## Computed band gap and electron affinity of films with (111) faces that contain chlorine

For 8 films with (111) faces that contain chlorine, the table gives the band gap and electron affinity that VASP 6.6.1 yields at the r2SCAN level.

| crystal | crystal structure | film | band gap (eV) | electron affinity (eV) |
|---|---|---|---|---|
| BaCl2(111) | fluorite | 4.2 Å | 5.89 | 1.5 |
| CaCl2(111) | fluorite | 15.3 Å | 5.58 | 2.1 |
| Cs2TeCl6(111) | Fm-3m | 18.1 Å | 2.96 | 3.2 |
| Rb2TeCl6(111) | Fm-3m | 12.2 Å | 2.87 | 3.4 |
| Cs2SnCl6(111) | Fm-3m | 6.0 Å | 3.53 | 3.6 |
| Rb2SnCl6(111) | Fm-3m | 17.5 Å | 3.18 | 4.0 |
| Si3Cl(111) | – | 9 Å, H-capped, Cl at the surface | 1.15 | 4.7 |
| Rb2PdCl6(111) | Fm-3m | 11.4 Å | 1.61 | 5.4 |

Where the electron affinity is larger, the band gap is usually smaller. One exception involves Cs2SnCl6(111) and Cs2TeCl6(111). The electron affinity of Cs2SnCl6(111) is larger (3.6 eV against 3.2 eV), but its band gap is larger (3.53 eV against 2.96 eV). The tendency also fails for Rb2SnCl6(111) and Rb2TeCl6(111). Here Rb2SnCl6(111) reaches 4.0 eV in electron affinity against 3.4 eV for Rb2TeCl6(111), so its electron affinity is larger, yet its band gap is larger, with 3.18 eV against 2.87 eV. The 3 crystals that contain rubidium have a mean electron affinity of 4.3 eV, the others one of 3.0 eV.